## Calculated maximum shift of a host atom and defect formation energy of point defects in crystals that contain aluminium

Calculated values of maximum shift of a host atom and defect formation energy are given below for 7 point defects in crystals that contain aluminium. All calculations used PBEsol and were run in Quantum ESPRESSO.

\begin{tabular}{lrrrr}
\hline
crystal & crystal structure & defect & max. shift of a host atom (Å) & defect formation energy (eV) \\
\hline
Al3Ga3In2N8 & Pm & In vacancy (site 1 of 2), cell of 31 atoms & 0.181 & 5.80 \\
Al6GaSb2As5 & R3m & As-on-Sb antisite (next to 4 Al), cell of 42 atoms & 0.144 & -0.83 \\
ScAlB2N4 & Pm & Al vacancy, cell of 31 atoms & 0.414 & 6.26 \\
Al2GaN3 & P3m1 & Li interstitial, cell of 25 atoms & 0.094 & 2.26 \\
InAlN2 & P3m1 & Al vacancy, cell of 35 atoms & 0.396 & 8.68 \\
AlP & wurtzite & Al vacancy, cell of 35 atoms & 0.102 & 5.03 \\
Al3InN4 & Cm & Al vacancy (site 1 of 3), cell of 31 atoms & 0.306 & 8.89 \\
\hline
\end{tabular}

The defect formation energy ranges from -0.83 eV for the As-on-Sb antisite in Al6GaSb2As5 to 8.89 eV for the Al vacancy in Al3InN4. On the whole, crystals with a larger maximum shift of a host atom also have a higher defect formation energy. The Al vacancy in ScAlB2N4 and the Al vacancy in Al3InN4 are an exception: the maximum shift of a host atom of the Al vacancy in ScAlB2N4 is larger (0.414 Å against 0.306 Å), but its defect formation energy of 6.26 eV is lower than that of the Al vacancy in Al3InN4 (8.89 eV). The 3 crystals that contain gallium have a mean defect formation energy of 2.41 eV, against 7.21 eV for the remainder. The defects carry no charge, and the energies quoted assume atoms are exchanged with the pure elements.